## Calculated bulk moduli for crystals of space group P6_3mc

For 7 crystals of space group P6_3mc, the table gives the bulk moduli as calculated with LDA using the unnamed code. No calculation is needed for the mean atomic mass, which the formula fixes.

| crystal | mean atomic mass (u) | bulk modulus (GPa) |
|---|---|---|
| CoO | 37 | 184 |
| BSi | 19 | 129 |
| LaN | 76 | 91 |
| SiGe | 50 | 85 |
| LiGeN | 31 | 77 |
| LiF | 13 | 62 |
| LiBr | 43 | 24 |

Across these crystals, the mean atomic mass gives no clear guide to the bulk modulus. The highest bulk modulus is found for CoO and the lowest for LiBr, with 184 GPa and 24 GPa.